Distance to the site's neighbours, gap between filled and empty levels and maximum atomic spin moment of point defects in crystals that contain iodine

The 7 point defects in crystals that contain iodine in the following table were each treated with PBE in GPAW, and the table shows the calculated distance to the site's neighbours, gap between filled and empty levels and maximum atomic spin moment.

```
crystal     crystal structure                      defect  mean distance to neighbours (Å)  gap between filled and empty levels (eV)  max. spin moment of an atom (μB)
RbI                 CsCl type  Te-doped, cell of 32 atoms                             3.88                                     0.000                               0.3
Na3ICl2                 P-3m1   S-doped, cell of 24 atoms                             2.97                                     0.000                               0.4
Li4PbSe2I2             P4/mmm                       25% S                             2.61                                     0.000                               0.1
BiTeI                       –               25% Si, sheet                             3.04                                     0.148                               0.2
CsTlICl                  P4mm                    12.5% Se                             2.68                                     0.226                               0.2
InTeI                       –             12.5% Sb, sheet                             2.86                                     0.351                               0.2
CsI3                     Pnma                      25% Ba                             3.82                                     0.480                               0.3
```

The distance to the site's neighbours and the gap between filled and empty levels do not appear to be related in any clear way for these crystals.